# The minimum direct gap, bulk modulus and Debye temperature of crystals that contain sulfur from calculation

Below are the minimum direct gap, bulk modulus and Debye temperature of 11 crystals that contain sulfur, all calculated with PBE using VASP.

| crystal | minimum direct gap (eV) | bulk modulus (GPa) | elastic Debye temperature (K) |
|---|---|---|---|
| Mg4ZnS5 (C2/m) | 2.101 | 76.60 | 509 |
| LiAl5S8 (F-43m) | 2.212 | 75.65 | 482 |
| CdZnS2 (I-42d) | 1.415 | 61.12 | 275 |
| NaLaSO (P4/nmm) | 3.144 | 57.43 | 296 |
| AlAgSeS (I2_12_12_1) | 1.507 | 56.86 | 242 |
| Cd2SeS (P-4m2) | 0.703 | 49.42 | 198 |
| Mg3Se2S (P3m1) | 2.590 | 48.38 | 280 |
| Pb5Se4S (Immm) | 0.444 | 47.84 | 202 |
| NaLi4Ag3S4 (P-43m) | 1.076 | 46.69 | 267 |
| KAg2PS4 (I-42m) | 2.036 | 36.91 | 220 |
| SiS2 (I-42d) | 3.320 | 24.68 | 337 |

Of the crystals in the table, SiS2 has the largest minimum direct gap, at 3.320 eV, and Pb5Se4S has the smallest minimum direct gap, at 0.444 eV. Where the Debye temperature is higher, the minimum direct gap is mostly larger too.

The tendency does not hold for Mg4ZnS5 and NaLaSO. With 509 K against 296 K, Mg4ZnS5 has the higher Debye temperature, but its minimum direct gap, 2.101 eV, is smaller than that of NaLaSO, 3.144 eV. For the crystals that contain selenium, 4 in all, the mean minimum direct gap comes to 1.311 eV, against 2.186 eV for the remaining ones.